### Results for crystals of space group P-3m1 that contain bromine: birefringence and minimum direct gap

The following table contains calculated birefringence and minimum direct gap for 6 crystals of space group P-3m1 that contain bromine. The calculations were done with PBEsol in Quantum ESPRESSO.

| crystal | birefringence, extraordinary less ordinary index | minimum direct gap (eV) |
|---|---|---|
| KAgBr2 | -0.1007 | 2.2 |
| KTlBr2 | -0.0211 | 3.1 |
| Na3BrCl2 | -0.0058 | 4.2 |
| Rb3BrCl2 | -0.0013 | 4.4 |
| K3BrCl2 | -0.0025 | 4.5 |
| Cs3BrCl2 | 0.0000 | 4.6 |

The minimum direct gap and the birefringence mostly rise together in this table: a larger minimum direct gap usually goes with a higher birefringence. The tendency does not hold for K3BrCl2 and Rb3BrCl2. The minimum direct gap of K3BrCl2 is larger (4.5 eV, against 4.4 eV for Rb3BrCl2). Its birefringence is lower (-0.0025, against -0.0013). Cs3BrCl2 has the highest birefringence in the table, at 0.0000, while the lowest birefringence, -0.1007, belongs to KAgBr2. The birefringence increases monotonically along Na3BrCl2 -0.0058, K3BrCl2 -0.0025, Rb3BrCl2 -0.0013, Cs3BrCl2 0.0000, where only one element changes down a group.